Calculated values for films that contain nickel, mean nearest-neighbour distance and surface energy

Using SevenNet-l3i5 in SevenNet, we computed the mean nearest-neighbour distance and surface energy of 10 films that contain nickel. The table summarizes what came out.

```
crystal            crystal structure    film  mean nearest-neighbour distance (Å)  surface energy (J/m²)
Ni4Mo(100)                      I4/m  11.3 Å                                2.476                  2.563
Al4Co3Ni2Ru3(100)               P2/m   6.1 Å                                2.431                  2.341
FeNi4Pt2(11-20)                 R-3m   5.3 Å                                2.406                  1.913
TiNi2W(110)                   P4/mmm   7.5 Å                                2.531                  1.859
MnAlNi(11-20)               P6_3/mmc   8.3 Å                                2.429                  1.842
FeNi(11-20)                     R-3m   8.8 Å                                2.418                  1.780
TiNiGe(010)                     Pnma   3.8 Å                                2.393                  1.534
NiO(001)                   rock salt   8.4 Å                                2.081                  1.253
NiCuAgSn(100)                 Pmn2_1   8.7 Å                                2.614                  0.971
NiIrGe2(100)                  Pmn2_1   3.6 Å                                2.434                  0.845
```

The mean nearest-neighbour distance spans a range from 2.081 Å for NiO(001) up to 2.614 Å for NiCuAgSn(100). Comparing the mean nearest-neighbour distance column with the surface energy column, we find no clear pattern between the two. MnAlNi(11-20) and NiIrGe2(100) are close in mean nearest-neighbour distance, at 2.429 Å and 2.434 Å, while their surface energy differs noticeably: 1.842 J/m² for MnAlNi(11-20), 0.845 J/m² for NiIrGe2(100).